Computed values of maximum atomic spin moment and gap between filled and empty levels for carbon-doped crystals

Calculations with PBEsol in GPAW yield the maximum atomic spin moment and gap between filled and empty levels of 10 carbon-doped crystals, which the table collects.

```
crystal	crystal structure	defect	max. spin moment of an atom (μB)	gap between filled and empty levels (eV)
Zn3MoN4	Pmn2_1	C-doped, cell of 32 atoms	0.122	0.00
ScAl5N6	Cm	C-doped, cell of 36 atoms	0.162	0.18
AlN	wurtzite	C-doped, cell of 36 atoms	0.175	0.15
Li4PH	I4_1/a	C-doped, cell of 24 atoms	0.205	0.05
ZrSi2Ge3N8	R-3m	C-doped, cell of 28 atoms	0.206	0.20
Si2SnN4	Cc	C-doped, cell of 28 atoms	0.224	0.67
Si3N4	P6_3/m	C-doped, cell of 42 atoms	0.225	0.71
MgGeN2	P3m1	C-doped, +1.6% biaxial strain in the (0001) plane, cell of 36 atoms	0.230	0.00
Al3NO3	R-3m	C-doped, cell of 28 atoms	0.231	0.00
Sn3N4	P6_3/m	C-doped, cell of 28 atoms	0.241	0.15
```

The maximum atomic spin moment ranges from 0.122 μB for C-doped Zn3MoN4 to 0.241 μB for C-doped Sn3N4. In this table, the gap between filled and empty levels and the maximum atomic spin moment are not related in any clear way.